Ionisation energy and band gap for films that contain sodium

For each of 8 films that contain sodium, the ionisation energy and band gap were calculated using r2SCAN as implemented in VASP 6.6.1, and the results are collected in the following table. The atomic positions and cell parameters used were those obtained from a previous PBEsol relaxation.

| crystal | crystal structure | film | ionisation energy (eV) | band gap (eV) |
|---|---|---|---|---|
| Na5Br2Cl3(100) | C2/m | 9.1 Å | 6.70 | 5.20 |
| KNaI2(11-20) | R-3m | 4.7 Å | 5.91 | 4.39 |
| Na4SnS4(001) | P-42_1c | 3.5 Å | 5.89 | 2.70 |
| K2Na3Cl5(001) | – | 14 Å, K at the surface | 5.84 | 5.48 |
| NaHO(010) | P2_1/m | 6.7 Å | 4.32 | 3.23 |
| NaCo2AgO4(010) | C2/m | 7.2 Å | 3.88 | 0.27 |
| NaCuSe(100) | P4/nmm | 10.1 Å | 3.54 | 0.50 |
| NaAlSi(100) | P4/nmm | 8.2 Å | 3.39 | 0.20 |

Na5Br2Cl3(100) shows the highest ionisation energy of all entries, 6.70 eV. At the other end of the range lies NaAlSi(100), with 3.39 eV. There is a broad tendency for the ionisation energy to increase with the band gap: entries with a larger band gap mostly show a higher ionisation energy. The trend does not hold for K2Na3Cl5(001) and KNaI2(11-20). The band gap is larger for K2Na3Cl5(001) (5.48 eV) than for KNaI2(11-20) (4.39 eV), but the ionisation energy of K2Na3Cl5(001), 5.84 eV, is lower than the 5.91 eV of KNaI2(11-20).